## Crystals that contain cobalt: band gap and maximum atomic spin moment

PBE+U calculations in VASP supply the band gap and maximum atomic spin moment for the 9 crystals that contain cobalt of this table. The crystal structures were relaxed with PBE beforehand. The mean atomic mass is derived from the formula alone.

| crystal | structure | band gap (eV) | max. spin moment of an atom (μB) | mean atomic mass (u) |
|---|---|---|---|---|
| FeCo3Se8 | R-3 | 0.000 | 2.3 | 72 |
| FeCo3Te8 | R-3 | 0.000 | 2.4 | 104 |
| SrCaCo2O4 | I4/mmm | 0.000 | 2.5 | 39 |
| Co7AgO8 | R-3m | 1.746 | 2.7 | 41 |
| ZnCo3F8 | P2/m | 3.609 | 2.8 | 33 |
| LiCoF4 | I4_1/amd | 1.961 | 3.2 | 24 |
| FeCoO3 | R3c | 0.439 | 4.4 | 33 |
| Mn3Co2O5 | R-3m | 0.000 | 4.5 | 36 |
| Mn2ZnCoF8 | P2/m | 2.967 | 4.7 | 32 |

The band gap mostly falls as the mean atomic mass rises across the table. Co7AgO8 has a higher mean atomic mass than Mn3Co2O5 (41 u against 36 u). Its band gap, at 1.746 eV, is nevertheless larger than the 0.000 eV of Mn3Co2O5. Averaged over the 3 crystals that contain fluorine, the band gap is 2.846 eV, against 0.364 eV for the rest.